Using CP2K 2026.2, I obtained the volume per atom and density of states near the Fermi level of 13 crystals of space group R-3m at the rev-vdW-DF2 level. These calculated values are listed in the table.

```
crystal    volume per atom (Å³)  DOS within 0.2 eV of the Fermi level (states/eV per atom)
LiTiO2                    9.059                                                       0.43
Hf2V2WC5                 10.533                                                       0.33
Hf2CN                    11.862                                                       0.22
Zr2Hf2CN3                11.966                                                       0.30
Mo2N                     12.108                                                       0.58
Zr2CN                    12.468                                                       0.26
YZrN2                    13.105                                                       0.24
Al2Cu5Ag                 13.324                                                       0.27
Hf3N2                    13.788                                                       0.32
Hf2PN                    14.490                                                       0.20
Pt                       15.585                                                       1.90
TaMo                     16.693                                                       0.76
Sn2PN                    18.632                                                       0.39
```

Knowing the density of states near the Fermi level of a crystal here gives no clear indication of its volume per atom.